## Calculated net spin moments per atom for crystals of three elements

This page collects the net spin moments per atom of 11 crystals of three elements, as calculated with PBEsol in FLEUR MaX-R8.1. The mean atomic mass depends only on the formula, so it is not an outcome of the calculations.

| crystal | structure | net moment per atom (μB) | mean atomic mass (u) |
|---|---|---|---|
| TaRu2W | Heusler | 0.0 | 141.7 |
| LuVAg | I4mm | 0.0 | 111.3 |
| VW4N5 | I4/m | 0.2 | 85.6 |
| CoCuAg2 | P4/mmm | 0.4 | 84.6 |
| Mn2AuSi | P4/mmm | 0.0 | 83.7 |
| Co3RhRu2 | P3m1 | 0.7 | 80.3 |
| Fe9PtSn2 | Cmmm | 1.7 | 77.9 |
| MnRu2Si | Heusler | 0.8 | 71.3 |
| Y3Ni13B2 | P6/mmm | 0.1 | 58.4 |
| Fe14CoNi | Cmmm | 2.2 | 56.2 |
| MgMnF4 | Cmmm | 0.8 | 25.9 |

There is a general tendency here: where the mean atomic mass is higher, the net spin moment per atom is usually smaller. This does not hold for Co3RhRu2 and Y3Ni13B2. The mean atomic mass of Co3RhRu2 is higher (80.3 u against 58.4 u), but its net spin moment per atom of 0.7 μB is larger than the 0.1 μB of Y3Ni13B2. The mean net spin moment per atom is 1.1 μB for the 3 crystals that contain cobalt and 0.5 μB for all the others.